The band gap and effective hole mass of crystals of three elements

In the table, 14 crystals of three elements appear with their band gap and effective hole mass. Each value was calculated with PBE in CP2K. The structures used here had first been relaxed with a different method, PBEsol.

```
crystal   structure  band gap (eV)  hole mass (mₑ)
Al5Sb4As        R3m           0.43           0.191
CdPb3S4        R-3m           0.52           0.269
CdPbTe2          Cm           0.81           0.496
RuSbS        P2_1/c           0.96           0.598
Ga2AsP        P-4m2           1.06           0.144
Zr3GeO8       P-4m2           1.07           1.245
Si2PbN4      P2_1/m           1.12           1.398
GaBiO3         C2/m           1.95           1.901
ZrGeO3         Pnma           2.14           1.456
YTaO4         P-4m2           2.40           1.336
ScTaO4        P-4m2           2.57           1.190
Si3GeO8        Cmmm           3.73           1.299
Al2PbO4        Ama2           3.96           1.616
Hf3SiO8       I-42m           4.68           2.039
```

Crystals with a larger band gap mostly had a larger effective hole mass as well, though the tendency was not strict. This did not hold for ScTaO4 and Si2PbN4. Although the band gap was larger for ScTaO4 (2.57 eV) than for Si2PbN4 (1.12 eV), the effective hole mass of ScTaO4 (1.190 mₑ) was smaller than that of Si2PbN4 (1.398 mₑ). We also recorded an exception for Si3GeO8 against GaBiO3. With band gap values of 3.73 eV and 1.95 eV, Si3GeO8 was the one with the larger band gap, but its effective hole mass (1.299 mₑ) was smaller than that of GaBiO3 (1.901 mₑ).

The band gaps here came from PBE, which usually gives values below those measured.